**Films that contain antimony with their calculated minimum direct gap and electron affinity**

This table gives calculated minimum direct gap and electron affinity for 8 films that contain antimony. The method is r2SCAN+rVV10, and the calculations were done in VASP 6.6.1. The structures come from an earlier relaxation with PBEsol.

| crystal | crystal structure | film | minimum direct gap (eV) | electron affinity (eV) |
|---|---|---|---|---|
| Al2B3SbN6(11-20) | – | 9 Å, Sb at the surface | 3.600 | 1.770 |
| InSb(110) | – | 9 Å, Sb at the surface | 1.123 | 3.825 |
| Ga5Sb2As3(110) | – | 10 Å, Sb at the surface | 1.012 | 4.125 |
| AlSb(110) | zinc blende | 13.1 Å | 1.457 | 4.260 |
| Al3Sb2P(110) | – | 13 Å, P at the surface | 0.837 | 4.302 |
| GaInSb2(11-20) | P3m1 | 6.7 Å | 1.115 | 4.464 |
| Al2SbP(11-20) | R3m | 10.3 Å | 1.044 | 4.595 |
| AlIn2Sb2As(11-20) | P3m1 | 6.6 Å | 0.663 | 4.643 |

The electron affinity is largest for AlIn2Sb2As(11-20), at 4.643 eV, and smallest for Al2B3SbN6(11-20), at 1.770 eV. Crystals with a larger electron affinity tend to have a smaller minimum direct gap. Compare GaInSb2(11-20) with Ga5Sb2As3(110). With 4.464 eV against 4.125 eV, GaInSb2(11-20) has the larger electron affinity. Its minimum direct gap, however, is larger, at 1.115 eV against 1.012 eV. Al2SbP(11-20) and Al3Sb2P(110) form a further exception. For Al2SbP(11-20) the electron affinity is 4.595 eV and for Al3Sb2P(110) it is 4.302 eV, so Al2SbP(11-20) has the larger electron affinity. Even so, the minimum direct gap of Al2SbP(11-20), 1.044 eV, is larger than that of Al3Sb2P(110), 0.837 eV.